**Table of change in volume per atom, distance to the site's neighbours and gap between filled and empty levels for gallium-doped crystals**

Below are calculated change in volume per atom, distance to the site's neighbours and gap between filled and empty levels for 8 gallium-doped crystals. The values come from PBE calculations run in VASP 6.6.1.

```json
[
  {"crystal": "AlCuRu", "crystal structure": "half-Heusler", "defect": "Ga-doped, cell of 24 atoms", "change in volume (%)": 0.097, "mean distance to neighbours (Å)": 2.46, "gap between filled and empty levels (eV)": 0.000},
  {"crystal": "MgTe", "crystal structure": "wurtzite", "defect": "Ga-doped, cell of 36 atoms", "change in volume (%)": 0.280, "mean distance to neighbours (Å)": 2.85, "gap between filled and empty levels (eV)": 0.000},
  {"crystal": "AlAgS2", "crystal structure": "I-42d", "defect": "Ga-doped, cell of 32 atoms", "change in volume (%)": 0.268, "mean distance to neighbours (Å)": 2.31, "gap between filled and empty levels (eV)": 1.737},
  {"crystal": "Sr3AlAs3", "crystal structure": "Cmce", "defect": "Ga-doped, cell of 28 atoms", "change in volume (%)": 0.053, "mean distance to neighbours (Å)": 2.54, "gap between filled and empty levels (eV)": 0.832},
  {"crystal": "Si9Ge", "crystal structure": "Cm", "defect": "Ga-doped, cell of 30 atoms", "change in volume (%)": 0.532, "mean distance to neighbours (Å)": 2.41, "gap between filled and empty levels (eV)": 0.000},
  {"crystal": "ZnHgS2", "crystal structure": "P3m1", "defect": "Ga-doped, cell of 36 atoms", "change in volume (%)": 1.334, "mean distance to neighbours (Å)": 2.43, "gap between filled and empty levels (eV)": 0.000},
  {"crystal": "LiH", "crystal structure": "rock salt", "defect": "Ga-doped, cell of 54 atoms", "change in volume (%)": 4.622, "mean distance to neighbours (Å)": 2.24, "gap between filled and empty levels (eV)": 0.855},
  {"crystal": "YScInN3", "crystal structure": "Imm2", "defect": "Ga-doped, cell of 30 atoms", "change in volume (%)": -0.963, "mean distance to neighbours (Å)": 2.35, "gap between filled and empty levels (eV)": 1.169}
]
```

Gap between filled and empty levels and distance to the site's neighbours mostly move in opposite directions in this set. Ga-doped Sr3AlAs3 has a larger gap between filled and empty levels than Ga-doped Si9Ge, 0.832 eV against 0.000 eV, but a larger distance to the site's neighbours, 2.54 Å against 2.41 Å. This runs against the trend.